# Band gaps of crystals of three elements

Below are the band gaps of 15 crystals of three elements. The calculations used HSE03 as implemented in VASP. All structures had been relaxed beforehand with PBE. The mean atomic mass is not a calculated result. It follows directly from the formula.

| crystal | band gap (eV) | mean atomic mass (u) |
|---|---|---|
| ZrTiO4 (P2_12_12) | 3.963 | 33.8 |
| TiSiC2 (P3m1) | 1.542 | 25.0 |
| ZnSnN2 (P3m1) | 0.000 | 53.0 |
| Cu3AgCl4 (P-43m) | 1.934 | 55.0 |
| CaMnTe2 (C2/m) | 1.877 | 87.6 |
| HfWO5 (Pmm2) | 0.712 | 63.2 |
| LuInO3 (P6_3/mmc) | 3.070 | 67.6 |
| ScAuGe (half-Heusler) | 0.358 | 104.9 |
| Cs3HBr2 (P-6m2) | 3.431 | 93.3 |
| Sc2InN3 (P-3m1) | 1.937 | 41.1 |
| TiGeO4 (Pnc2) | 3.737 | 30.7 |
| Hf5GeN8 (Pm) | 2.128 | 76.9 |
| Sc3AlN4 (Pm-3m) | 1.252 | 27.2 |
| LaLuO3 (I4/mcm) | 4.172 | 72.4 |
| Li4ICl3 (R-3m) | 4.053 | 32.6 |

- Knowing the mean atomic mass of a crystal in this table tells little about its band gap.
- Of all entries, LaLuO3 has the largest band gap (4.172 eV) and ZnSnN2 the smallest band gap (0.000 eV).
- The mean band gap is 1.182 eV among the 3 crystals that contain scandium and 2.552 eV among the rest.